### Computed defect formation energy, outward shift of the neighbours and maximum shift of a host atom for point defects in crystals that contain mercury

In the unnamed code, with r2SCAN, the defect formation energy, outward shift of the neighbours and maximum shift of a host atom were calculated for 9 point defects in crystals that contain mercury, and the table reports the results.

| crystal | crystal structure | defect | defect formation energy (eV) | mean outward shift of neighbours (Å) | max. shift of a host atom (Å) |
|---|---|---|---|---|---|
| HgZnTe2 | P6_3mc | Zn-on-Hg antisite, cell of 32 atoms | −0.77 | −0.14 | 0.166 |
| Zn2CdHg3Se3S3 | P31m | S-on-Se antisite, cell of 36 atoms | −0.10 | −0.09 | 0.095 |
| ZnHg2Te3 | C2 | Zn-on-Te antisite (2-fold site), cell of 24 atoms | 1.40 | −0.02 | 0.408 |
| ZnHg3Te2Se2 | Cm | Hg vacancy (next to 1 Se and 3 Te), cell of 31 atoms | 1.61 | −0.33 | 0.399 |
| CdHgSeS | P3m1 | Se-on-Hg antisite, cell of 36 atoms | 1.93 | 0.09 | 0.115 |
| Hg2AsI | R3m | Hg-on-I antisite, cell of 28 atoms | 2.17 | 0.03 | 0.327 |
| HgSnCO | R3m | Hg vacancy, cell of 63 atoms | 2.29 | 0.22 | 0.252 |
| Ga2HgSe4 | I-4 | Se-on-Ga antisite (site 2 of 2), cell of 35 atoms | 3.60 | 0.23 | 0.327 |
| MnHgO3 | cubic perovskite | Hg-on-Mn antisite, cell of 40 atoms | 9.23 | 0.11 | 0.106 |

Among these crystals, the Se-on-Ga antisite in Ga2HgSe4 has the largest outward shift of the neighbours, at 0.23 Å, while the Hg vacancy in ZnHg3Te2Se2 has the smallest, at −0.33 Å. The defect formation energy and the outward shift of the neighbours tend to rise together: crystals with a higher defect formation energy mostly show a larger outward shift of the neighbours. The tendency does not hold for the Hg vacancy in ZnHg3Te2Se2 and the S-on-Se antisite in Zn2CdHg3Se3S3. Of the two, the Hg vacancy in ZnHg3Te2Se2 has the higher defect formation energy (1.61 eV against −0.10 eV), while its outward shift of the neighbours is smaller: −0.33 Å against −0.09 Å. On average, the outward shift of the neighbours is −0.15 Å for the 4 crystals that contain zinc and 0.14 Å for the rest.